Calculated change in volume per atom, density of states near the Fermi level and distance to the site's neighbours of point defects in crystals that contain lithium

The table below lists the change in volume per atom, density of states near the Fermi level and distance to the site's neighbours of 6 point defects in crystals that contain lithium. All values were calculated with LDA in SIESTA.

```
crystal     crystal structure                                             defect  change in volume (%)  DOS within 0.4 eV of the Fermi level (states/eV per atom)  mean distance to neighbours (Å)
Li3Ti4O8                 C2/m                                           12.5% Hf                 2.243                                                       0.24                            2.071
Li2ZrRh4Bi               R-3m                                           6.25% Ag                 1.193                                                       0.36                            2.911
Li2CuSn                 F-43m                                           12.5% Ni                -0.680                                                       0.27                            2.620
LiPd2Ge               Heusler                                           12.5% Al                -0.290                                                       0.44                            2.564
LiTi2O4                spinel                                            6.25% B                 1.939                                                       0.18                            2.050
CaLiCu4                  Cmmm  16.7% Zr, +0.5% biaxial strain in the (100) plane                -0.551                                                       0.45                            3.091
```

Looking down the table, one sees that the change in volume per atom mostly runs opposite to the distance to the site's neighbours: crystals with a larger distance to the site's neighbours usually have a smaller change in volume per atom. Li3Ti4O8 with 12.5% Hf is an exception to this trend: its distance to the site's neighbours is larger than that of LiTi2O4 with 6.25% B (2.071 Å against 2.050 Å), yet its change in volume per atom is larger (2.243 % against 1.939 %). Of all entries, Li3Ti4O8 with 12.5% Hf shows the largest change in volume per atom, at 2.243 %, while Li2CuSn with 12.5% Ni shows the smallest change in volume per atom, at -0.680 %.